We used VASP with PBE to calculate the density and volume per atom of 16 crystals that contain magnesium, and the table summarizes what came out. The mean atomic mass needs no calculation, as it follows from the formula alone.

```
crystal,mean atomic mass (u),density (g/cm³),volume per atom (Å³)
MgTe5 (P-6m2),110,3.83,47.90
Ba3Mg (Cu3Au type),109,3.58,50.64
MgW (Cmmm),104,10.10,17.11
Y3Mg2I2 (P6/mmm),81,3.41,39.56
MgCd2Se3 (I4/mmm),81,5.88,22.86
MgTe (rock salt),76,4.73,26.67
Mg3HfCu (P4/mmm),63,4.73,22.11
MgAs3 (Cu3Au type),62,5.30,19.50
MgSe (WC type),52,3.93,21.82
Mg3SnN2 (P6/mmm),37,4.25,14.30
Mg4Se (P1),35,2.19,26.74
MgTi2N (Cmmm),34,3.69,15.08
Mg4Ti3N4 (P-43m),27,3.39,13.21
Mg2Si3 (R-3c),27,1.86,23.72
Na4MgCo2O6 (P1),25,3.19,13.20
Mg8O7 (Fm-3m),20,3.28,10.35
```

On the whole, crystals with a larger volume per atom also tend to have a higher mean atomic mass, although the trend is not without exceptions. Mg4Se and MgW run against this tendency. Although the volume per atom of Mg4Se is larger, 26.74 Å³ as against 17.11 Å³, its mean atomic mass (35 u) is lower than that of MgW (104 u). MgTe and Mg4Se have nearly the same volume per atom (26.67 Å³ and 26.74 Å³), yet their mean atomic mass differs clearly, 76 u against 35 u.